### Nitrogen vacancies with their calculated density of states near the Fermi level, defect formation energy, maximum shift of a host atom and outward shift of the neighbours

Listed are 10 nitrogen vacancies and their density of states near the Fermi level, defect formation energy, maximum shift of a host atom and outward shift of the neighbours. The calculations used PBEsol and were carried out in VASP.

```
crystal    crystal structure                                               defect  DOS within 0.4 eV of the Fermi level (states/eV per atom)  defect formation energy (eV)  max. shift of a host atom (Å)  mean outward shift of neighbours (Å)
Hf4C3N                 Pm-3m                          N vacancy, cell of 31 atoms                                                      0.212                         4.151                           0.08                                  0.08
TiMoN2                  Pmm2  N vacancy (next to 4 Mo and 2 Ti), cell of 31 atoms                                                      0.301                         4.081                           0.03                                  0.01
Ta2NbN3                 Pmm2            N vacancy (site 2 of 4), cell of 23 atoms                                                      0.231                         3.769                           0.09                                 -0.02
Zr2HfN3                 Cmcm  N vacancy (next to 3 Hf and 3 Zr), cell of 23 atoms                                                      0.347                         3.678                           0.07                                  0.05
ZrHf4N5                 I4/m  N vacancy (next to 5 Hf and 1 Zr), cell of 29 atoms                                                      0.317                         3.582                           0.06                                  0.04
Zr2HfTiN4               Pmm2            N vacancy (site 1 of 4), cell of 31 atoms                                                      0.368                         3.365                           0.11                                  0.08
ZrTiN2                  R-3m                          N vacancy, cell of 27 atoms                                                      0.392                         3.062                           0.12                                  0.09
TaWMoN3                 P3m1   N vacancy (next to 3 Ta and 3 W), cell of 23 atoms                                                      0.420                         2.278                           0.06                                 -0.01
TiTa2N3               I4/mmm  N vacancy (next to 5 Ta and 1 Ti), cell of 29 atoms                                                      0.383                         1.223                           0.17                                 -0.12
WMoN2                  P-6m2           N vacancy (next to 6 Mo), cell of 31 atoms                                                      0.469                         0.568                           0.11                                 -0.01
```

Among these crystals, the N vacancy in WMoN2 has the highest density of states near the Fermi level (0.469 states/eV per atom) and the N vacancy in Hf4C3N the lowest density of states near the Fermi level (0.212 states/eV per atom). There is a broad trend in the table. A higher defect formation energy tends to go with a lower density of states near the Fermi level, though not in every case. Not every crystal fits. The N vacancy in TiMoN2 has the higher defect formation energy (4.081 eV, against 3.769 eV for the N vacancy in Ta2NbN3) but the higher density of states near the Fermi level (0.301 states/eV per atom, against 0.231 states/eV per atom). Splitting the table helps here. The 3 crystals that contain molybdenum have a mean density of states near the Fermi level of 0.397 states/eV per atom, the others one of 0.321 states/eV per atom.